This table covers 8 crystals that contain nitrogen. For each crystal it gives the density and volume per atom. The values come from calculations with PBE, run in VASP 6.6.1. One should expect PBE to give slightly large volumes. The densities then come out slightly low.

```
crystal   structure  density (g/cm³)  volume per atom (Å³)
SiGe2N        P-6m2             5.36                  14.5
Na2N         I4/mcm             2.04                  16.3
ZnGe2N2      I4/mmm             4.60                  17.2
Al3Si2N3       R-3m             3.02                  12.3
Mg3Sn2N2       Immm             4.46                  18.0
Ga4SbN3       P-43m             5.89                  15.6
LiSi3N2       P-6m2             2.40                  13.8
Ru2Si2N       P-3m1             7.89                  11.5
```

- The highest density belongs to Ru2Si2N. The lowest density belongs to Na2N.
- In this table, the volume per atom and the density show no clear relation.
- Density is the mean atomic mass divided by the volume per atom. With mass in u and volume in Å³, multiply by 1.6605 to get g/cm³.